# Films that contain cerium: work function, mean nearest-neighbour distance and density of states near the Fermi level

Each row of the table belongs to one of 6 films that contain cerium and shows its work function, mean nearest-neighbour distance and density of states near the Fermi level, as the unnamed code calculates them with PBEsol.

```
crystal                           film  work function (eV)  mean nearest-neighbour distance (Å)  DOS within 0.2 eV of the Fermi level (states/eV per atom)
CeAl3(111)     10 Å, Ce at the surface                3.47                               2.8857                                                       1.66
CeMgAl6(111)   10 Å, Mg at the surface                4.09                               2.8727                                                       0.97
CeYAl6(111)     10 Å, Y at the surface                3.95                               2.9100                                                       1.09
LaCeAl6(111)   10 Å, La at the surface                3.21                               2.8694                                                       0.98
Ce2AsN(11-20)   8 Å, Ce at the surface                2.79                               2.4480                                                       2.97
Ce2Eu3O5(110)   9 Å, Ce at the surface                2.44                               2.3958                                                       1.69
```

As a rule, the mean nearest-neighbour distance is larger where the work function is larger. The tendency does not hold for CeMgAl6(111) and CeAl3(111). Although CeMgAl6(111) has a larger work function (4.09 eV against 3.47 eV), its mean nearest-neighbour distance is smaller than that of CeAl3(111) (2.8727 Å against 2.8857 Å). The mean nearest-neighbour distance ranges from 2.3958 Å for Ce2Eu3O5(110) to 2.9100 Å for CeYAl6(111).